Calculated mean nearest-neighbour distance and density for crystals of space group P4/mmm that contain oxygen

In this exercise we look at 14 crystals of space group P4/mmm that contain oxygen. Their mean nearest-neighbour distance and density were calculated with PBEsol, using Quantum ESPRESSO 7.5, and are listed in the table. Mean atomic masses come straight from the formula, not from the calculations.

```
crystal     mean atomic mass (u)  mean nearest-neighbour distance (Å)  density (g/cm³)
WGeO4                      53.41                               2.0891             9.27
CaSn2PbO6                  58.07                               2.1826             7.28
Sr2HfRuO6                  55.08                               2.1449             7.17
Ba2YTaO6                   64.05                               2.2056             7.12
Ba2ScBiO6                  62.46                               2.2388             7.01
BaCaRu2O6                  47.55                               2.1097             6.53
Ca2NbBiO6                  47.80                               2.2024             5.41
TaNbO4F2                   46.98                               1.9525             5.16
BaCaTi2O6                  36.91                               2.0974             5.12
K2NbSbO6                   38.89                               2.1519             5.12
Mg2HfTiO6                  37.10                               2.0974             5.08
K2NbVO6                    31.80                               2.0701             4.49
Ca3Ti2SnO9                 31.91                               2.0852             4.45
Ca2NbAlO6                  29.60                               2.0328             4.28
```

In most cases, a crystal with a larger mean nearest-neighbour distance also has a higher mean atomic mass. K2NbSbO6 goes against this tendency. Its mean nearest-neighbour distance is larger than that of WGeO4 (2.1519 Å against 2.0891 Å), yet its mean atomic mass, 38.89 u, is lower than the 53.41 u of WGeO4. Ba2ScBiO6 has the largest mean nearest-neighbour distance in the table, 2.2388 Å, and TaNbO4F2 the smallest, 1.9525 Å.